The table below gives substitution energy and maximum gap near the Fermi level for 19 point defects in crystals that contain gallium. All values were obtained from PBEsol calculations carried out in Quantum ESPRESSO 7.5.

\begin{tabular}{lrrrr}
\hline
crystal & crystal structure & defect & substitution energy (eV) & max. gap near the Fermi level (eV) \\
\hline
AlGa3O6 & Cm & Si-doped, cell of 30 atoms & -0.7 & 2.6 \\
GaAlN2 & P-4m2 & O-doped, cell of 32 atoms & -0.6 & 2.4 \\
GaAl3N4 & P3m1 & Si-doped, cell of 32 atoms & 0.7 & 3.4 \\
Al2Ga2As3P & Pm & Zn-doped, cell of 32 atoms & 0.8 & 1.1 \\
AlGaInP3 & P3m1 & Zn-doped, cell of 36 atoms & 0.9 & 1.1 \\
GaP & zinc blende & Sb-doped, cell of 32 atoms & 1.0 & 1.2 \\
AlGaO3 & R3c & In-doped, cell of 40 atoms & 1.2 & 3.6 \\
AlGaIn2N4 & P3m1 & Si-doped, cell of 32 atoms & 1.4 & 0.4 \\
Al2GaInN4 & P-42m & Si-doped, cell of 32 atoms & 1.5 & 1.8 \\
Ga4In3P7 & Cm & Pb-doped, cell of 28 atoms & 1.6 & 0.5 \\
AlGaIn2O6 & P-6m2 & Si-doped, cell of 40 atoms & 1.9 & 1.7 \\
Zn2GaCuS4 & I-42m & Si-doped, cell of 32 atoms & 1.9 & 1.1 \\
GaIn3O6 & R3 & Pb-doped, cell of 40 atoms & 2.2 & 0.8 \\
GaBO3 & R-3c & Si-doped, cell of 40 atoms & 2.6 & 3.7 \\
InGaZnO4 & R3m & Cd-doped, cell of 28 atoms & 3.9 & 0.9 \\
ScAl2GaN4 & P3m1 & Zn-doped, cell of 32 atoms & 4.1 & 2.7 \\
ScAlGaN3 & I4mm & Sn-doped, −2\% biaxial strain in the (001) plane, cell of 30 atoms & 4.2 & 0.8 \\
GaInO3 & R32 & N-doped, cell of 40 atoms & 4.7 & 0.6 \\
Al7GaN8 & Cmmm & Cd-doped, cell of 32 atoms & 6.5 & 2.5 \\
\hline
\end{tabular}

For these crystals, knowing the substitution energy says little about the maximum gap near the Fermi level. The substitution energy ranges from -0.7 eV for Si-doped AlGa3O6 to 6.5 eV for Cd-doped Al7GaN8. Defect energies are for neutral defects, with atoms exchanged with the pure elements.